The following table reports the surface energy, minimum direct gap and mean nearest-neighbour distance of 19 films that contain arsenic. All values were computed at the PBEsol level with the unnamed code.

```
crystal,crystal structure,film,surface energy (J/m²),minimum direct gap (eV),mean nearest-neighbour distance (Å)
BaMg2As2(11-20),P-3m1,6.7 Å,0.774,0.91,2.75
In2SbAs(110),I-42d,11.2 Å,0.496,0.62,2.67
In6SbAs2P3(10-10),P31m,6.4 Å,0.546,1.23,2.56
Al4Sb3As(11-20),R3m,10.7 Å,0.616,0.87,2.57
Al5As2P3(100),Imm2,5.9 Å,0.973,0.51,2.36
InAs(10-10),wurtzite,11.2 Å,0.468,0.58,2.60
Al4GaAs5(010),Cm,8.0 Å,0.775,1.28,2.43
Al2GaBSb2As2(010),Cm,8.0 Å,0.631,0.92,2.31
Al2GaIn2As5(11-20),R3m,6.2 Å,0.674,0.51,2.50
Al2GaInSbAs3(010),Cm,6.2 Å,0.679,0.38,2.49
AlGaIn2As3P(010),Cm,10.3 Å,0.666,1.08,2.44
In2AsP(11-20),R3m,10.6 Å,0.603,0.86,2.56
Ga4SbAsP2(11-20),R3m,6.0 Å,0.687,0.30,2.41
Ga2AsN(11-20),R3m,5.4 Å,0.530,0.54,2.04
AlAs(10-10),wurtzite,17.4 Å,0.710,1.60,2.43
AlGaIn2As4(010),Cm,10.4 Å,0.622,0.94,2.49
Ga5AsP3N(100),Imm2,3.8 Å,0.634,0.57,2.18
Ga2BSbAs2(11-20),P3m1,7.8 Å,0.722,0.97,2.27
Ba2MgAs2(100),Cmc2_1,4.5 Å,0.618,1.05,2.78
```

Of all entries, AlAs(10-10) shows the largest minimum direct gap, 1.60 eV, and Ga4SbAsP2(11-20) the smallest, 0.30 eV. The minimum direct gap and the mean nearest-neighbour distance appear to be unrelated in this table.